### Minimum direct gaps for a set of crystals of space group Cmc2_1

Listed below are the calculated minimum direct gaps of 14 crystals of space group Cmc2_1. The calculations were done with GLLB-SC in GPAW. All structures were taken from an earlier relaxation with PBEsol. The column with the mean atomic mass contains no calculated values. These follow from the formula of each crystal.

\begin{tabular}{lrr}
\hline
crystal & minimum direct gap (eV) & mean atomic mass (u) \\
\hline
HfGeTe4 & 0.60 & 127 \\
GaB2As3 & 1.68 & 53 \\
Ga3AsP2 & 1.92 & 58 \\
TiSi2C3 & 2.01 & 23 \\
BaCa2As2 & 2.04 & 73 \\
Ga3P2N & 2.87 & 48 \\
RbKS3 & 2.89 & 44 \\
Cs2S3 & 2.97 & 72 \\
Al2InN3 & 3.84 & 35 \\
Si2SnC3 & 4.08 & 35 \\
AlGa2N3 & 4.23 & 35 \\
NaSi2N3 & 7.00 & 20 \\
Si2N2O & 8.03 & 20 \\
Li2SiO3 & 9.26 & 15 \\
\hline
\end{tabular}

In most cases, a higher mean atomic mass goes together with a smaller minimum direct gap. The trend does not hold for Cs2S3 and TiSi2C3. Although Cs2S3 has the higher mean atomic mass of the two (72 u against 23 u), its minimum direct gap is larger than that of TiSi2C3 (2.97 eV against 2.01 eV). Here, too, the tendency does not hold for BaCa2As2 compared with GaB2As3. With 73 u, BaCa2As2 has the higher mean atomic mass of the two (against 53 u for GaB2As3), but its minimum direct gap, 2.04 eV, is larger than that of GaB2As3, 1.68 eV.